### Computed lattice parameter a and effective electron mass for a set of crystals of space group I-4 that contain sulfur

This section collects the lattice parameter a and effective electron mass of 7 crystals of space group I-4 that contain sulfur. Every value was obtained from mBEEF calculations carried out in VASP.

\begin{tabular}{lrr}
\hline
crystal & a (Å) & electron mass (mₑ) \\
\hline
GaAuSnS4 & 5.6848 & 0.21 \\
GaAg2BS4 & 5.6125 & 0.23 \\
BeAg2GeS4 & 5.6657 & 0.26 \\
GaAgSnS4 & 5.8679 & 0.28 \\
NaGaSnS4 & 6.2352 & 0.51 \\
LiGaSnS4 & 5.7437 & 0.51 \\
HfSnS4 & 5.9805 & 0.64 \\
\hline
\end{tabular}

The effective electron mass and the lattice parameter a broadly rise together. Where the effective electron mass is larger, the lattice parameter a is usually larger too. A counterexample is provided by GaAg2BS4, whose effective electron mass of 0.23 mₑ is larger than the 0.21 mₑ of GaAuSnS4, while its lattice parameter a of 5.6125 Å is smaller than that of GaAuSnS4, which is 5.6848 Å. Separating the table into the 3 crystals that contain silver and the rest gives mean values of the effective electron mass of 0.26 mₑ and 0.47 mₑ respectively.